Crystals that contain scandium, with calculated minimum direct gaps

This table gives the minimum direct gaps of 9 crystals that contain scandium. The values come from r2SCANh calculations run in VASP 6.6.1. These calculations start from structures relaxed with PBE. Unlike the other columns, the mean atomic mass is fixed by the formula.

```
crystal,minimum direct gap (eV),mean atomic mass (u)
ScAlN2 (P4/mmm),1.84,25
ScN (NiAs type),1.04,29
ScGaO3 (Pnma),5.67,33
Sc2AlInO6 (R3),5.30,33
Sc7InN8 (P2/m),1.43,34
Sc2GaInO6 (P-3m1),3.33,37
SrSc2SnO6 (R32),2.60,39
Sc3BiO6 (R3),4.10,44
Sc2PbSe4 (Pnma),2.32,88
```

In this table, the mean atomic mass does not follow the minimum direct gap in any clear way.